**Calculated formation energy, lattice parameter a and density for crystals of space group P-62m that contain germanium**

The table below lists the formation energy, lattice parameter a and density of 12 crystals of space group P-62m that contain germanium, calculated with PBE in VASP 6.6.1. Unlike the other columns, the mean atomic mass was not calculated. It is fixed by the formula of each crystal.

| crystal | formation energy (eV/atom) | a (Å) | mean atomic mass (u) | density (g/cm³) |
|---|---|---|---|---|
| Ni6Si2Ge | -0.45 | 6.515 | 53.44 | 7.763 |
| Ti3Mo3SiGe2 | -0.51 | 7.031 | 67.20 | 7.144 |
| Y10Si3Ge3 | -0.78 | 8.481 | 74.45 | 4.957 |
| Ge5Sn | 0.04 | 7.215 | 80.31 | 5.181 |
| Ru6Si2Ge | -0.17 | 6.126 | 81.69 | 9.713 |
| Ti3Ir3Si2Ge | -0.86 | 6.324 | 94.34 | 10.424 |
| TiReGe | -0.45 | 6.949 | 102.24 | 11.130 |
| La10Si3Ge3 | -0.63 | 8.991 | 105.70 | 5.821 |
| Pd3Pt3Si2Ge | -0.62 | 6.496 | 114.81 | 12.601 |
| PdIrGe | -0.25 | 6.475 | 123.76 | 13.304 |
| Ir6Si2Ge | -0.17 | 6.258 | 142.46 | 16.256 |
| Pt6Si2Ge | -0.51 | 6.672 | 144.36 | 15.715 |

The lattice parameter a ranges from 6.126 Å for Ru6Si2Ge to 8.991 Å for La10Si3Ge3. Crystals with a higher density tend to have a smaller lattice parameter a, although the trend is not perfect. Pt6Si2Ge and Ru6Si2Ge go against this tendency. The density is higher for Pt6Si2Ge (15.715 g/cm³) than for Ru6Si2Ge (9.713 g/cm³), whereas the lattice parameter a of Pt6Si2Ge, 6.672 Å, is larger than that of Ru6Si2Ge, 6.126 Å.